Computed surface energy, work function and density of states near the Fermi level for films that contain cobalt

We calculate the surface energy, work function and density of states near the Fermi level of 8 films that contain cobalt with PBEsol, using VASP 6.6.1, and collect the results in the table below.

| crystal | crystal structure | film | surface energy (J/m²) | work function (eV) | DOS within 0.2 eV of the Fermi level (states/eV per atom) |
|---|---|---|---|---|---|
| Co3Ni2Pt(001) | I4_1/amd | 21.0 Å | 2.84 | 4.805 | 1.223 |
| HfCo(110) | CsCl type | 11.0 Å | 1.86 | 4.019 | 0.780 |
| MnCoSi(010) | Pnma | 7.2 Å | 2.72 | 4.760 | 0.683 |
| CoWP(001) | Pnma | 6.7 Å | 2.85 | 4.345 | 0.703 |
| FeCo2Ni4(11-20) | R-3m | 6.1 Å | 2.71 | 4.525 | 1.211 |
| CoNiRu(010) | Imm2 | 8.8 Å | 3.19 | 5.162 | 1.655 |
| Al2Co(001) | I4/mmm | 8.3 Å | 1.83 | 3.376 | 1.095 |
| CoMo(101) | P4/mmm | 4.3 Å | 2.83 | 4.935 | 1.349 |

- A higher density of states near the Fermi level largely goes together with a larger work function, though not for every pair of crystals.
- The tendency does not hold for Al2Co(001) and MnCoSi(010). With a density of states near the Fermi level of 1.095 states/eV per atom, Al2Co(001) exceeds MnCoSi(010) (0.683 states/eV per atom) in this respect, but its work function of 3.376 eV is smaller than that of MnCoSi(010), which is 4.760 eV.
- Crystals that contain nickel, 3 in number, reach a mean density of states near the Fermi level of 1.363 states/eV per atom, while the others reach 0.922 states/eV per atom.